## Calculated formation energy and mean nearest-neighbour distance for crystals that contain vanadium

Using UPET 0.3.1 with PET-OMat-S, we calculated the formation energy and mean nearest-neighbour distance of 10 crystals that contain vanadium. The table summarises these values.

| crystal | formation energy (eV/atom) | mean nearest-neighbour distance (Å) |
|---|---|---|
| TaV6N7 (R-3) | −1.05 | 1.999 |
| Nb3VN4 (Pmm2) | −1.04 | 2.166 |
| TiVCN (P4/mmm) | −1.01 | 2.085 |
| VN (wurtzite) | −0.85 | 1.891 |
| V2W3N5 (P-6m2) | −0.64 | 2.142 |
| V2Ga5 (P4/mbm) | −0.23 | 2.670 |
| VNi2 (I4/mmm) | −0.21 | 2.469 |
| V2SiGe (Pmmm) | −0.18 | 2.510 |
| V3Ga (Cmmm) | −0.08 | 2.597 |
| V3Ag (Cu3Au type) | 0.36 | 2.737 |

There is a general tendency for the formation energy to be higher in crystals whose mean nearest-neighbour distance is larger. An exception appears with Nb3VN4 and VN. The formation energy of Nb3VN4 is lower (−1.04 eV/atom, against −0.85 eV/atom for VN), even though Nb3VN4 has the larger mean nearest-neighbour distance (2.166 Å, against 1.891 Å). The formation energy ranges from −1.05 eV/atom for TaV6N7 up to 0.36 eV/atom for V3Ag.